Using Quantum ESPRESSO with rSCAN, we calculated the densities of states near the Fermi level of 7 crystals of space group P6_3/mmc. The table summarizes the values. The calculations were performed on crystal structures previously relaxed with r2SCAN. The mean atomic mass in the table is not a result of the calculations. It follows directly from the formula.

| crystal | mean atomic mass (u) | DOS within 0.2 eV of the Fermi level (states/eV per atom) |
|---|---|---|
| Pt | 195.08 | 1.7 |
| CrN | 33.00 | 0.7 |
| KS | 35.58 | 3.3 |
| Cr2AlC | 35.75 | 0.7 |
| La | 138.91 | 1.4 |
| Ag | 107.87 | 0.3 |
| Pd | 106.42 | 2.1 |

Of the crystals in the table, KS has the highest density of states near the Fermi level, at 3.3 states/eV per atom, and Ag has the lowest, at 0.3 states/eV per atom. The mean atomic mass does not follow the density of states near the Fermi level in any clear way across this set.